### Distance to the site's neighbours, change in volume per atom and maximum atomic spin moment in a set of point defects in crystals that contain indium

All of the numbers in the following table come from calculations with PBE, run in Quantum ESPRESSO. They give the distance to the site's neighbours, change in volume per atom and maximum atomic spin moment of 12 point defects in crystals that contain indium.

| crystal | crystal structure | defect | mean distance to neighbours (Å) | change in volume (%) | max. spin moment of an atom (μB) |
|---|---|---|---|---|---|
| GaIn3O6 | R3 | 8.33% P | 2.645 | 9.643 | 0.44 |
| LaInO3 | Pnma | 4.17% P | 2.647 | 3.463 | 0.37 |
| AlInP2 | R3m | Pb-doped, cell of 28 atoms | 2.696 | 1.514 | 0.13 |
| AlInO3 | Imma | 8.33% N | 2.062 | 1.438 | 0.62 |
| Cs2InAgCl6 | Fm-3m | 8.33% Se | 2.647 | 1.363 | 0.46 |
| Al3InO6 | R3 | 8.33% N | 2.035 | 1.232 | 0.57 |
| Al2InN3 | Cmc2_1 | 5.56% C | 1.984 | 0.954 | 0.33 |
| ScAl2InN4 | Pm | C-doped, cell of 32 atoms | 2.103 | 0.943 | 0.32 |
| AlIn3O6 | R3 | Hg-doped, cell of 40 atoms | 2.355 | 0.813 | 0.12 |
| AlGa2InO6 | R3 | Zn-doped, cell of 40 atoms | 2.166 | −1.047 | 0.08 |
| In5Sb4As | I-4m2 | 20% Ti | 2.733 | −2.416 | 0.75 |
| InN | rock salt | 25% V | 2.324 | −4.507 | 1.54 |

Reading down the column, we find that the maximum atomic spin moment is largest for InN with 25% V, at 1.54 μB, and smallest for Zn-doped AlGa2InO6, at 0.08 μB. If we compare the change in volume per atom with the maximum atomic spin moment, no clear pattern appears in these data. Among the crystals listed, 7 contain aluminium. Their maximum atomic spin moment averages 0.31 μB, compared with 0.71 μB for the others.